Calculated Young's modulus and transverse speed of sound of crystals of four elements

The table lists Young's modulus and transverse speed of sound for 16 crystals of four elements, calculated with PET-MAD-S 1.6 in UPET.

```
crystal,Young's modulus (GPa),transverse speed of sound (km/s)
Si3GeSn2N8 (R3m),386,5.14
ZrHfCN (P4/mmm),383,4.01
TaNbPN (P1),332,3.69
VWPC (R3m),276,3.31
Al2Ga3InN6 (Cm),262,4.35
AlGaB2As4 (P-42m),160,3.72
ZrHfPdSi (Pm),118,2.17
Al5GaAs3P3 (Cm),108,3.60
ZrPd3Si3Ge (Pm),106,2.29
MgPbSeS (P3m1),79,2.29
ZnSnSeS (P4/mmm),76,2.28
InAuPtSn (P3m1),74,1.50
BeAg2GeS4 (I-42m),70,2.44
CaMgBiF (P4/nmm),61,2.08
Mg4Te2SeS (Pm),40,2.10
K6NbVSe8 (R3),14,1.25
```

Where the transverse speed of sound is higher, the Young's modulus is usually higher too. One case against the tendency is BeAg2GeS4 versus ZrHfPdSi: transverse speed of sound 2.44 km/s against 2.17 km/s, but Young's modulus 70 GPa against 118 GPa, so the Young's modulus of BeAg2GeS4 is lower. Compared with TaNbPN, Al2Ga3InN6 too has a higher transverse speed of sound (4.35 km/s to 3.69 km/s) and yet a lower Young's modulus (262 GPa to 332 GPa). Although TaNbPN and AlGaB2As4 nearly match in transverse speed of sound (3.69 km/s against 3.72 km/s), their Young's moduli are clearly apart, 332 GPa against 160 GPa. With 5.14 km/s, Si3GeSn2N8 tops the table in transverse speed of sound. At the bottom is K6NbVSe8, with 1.25 km/s.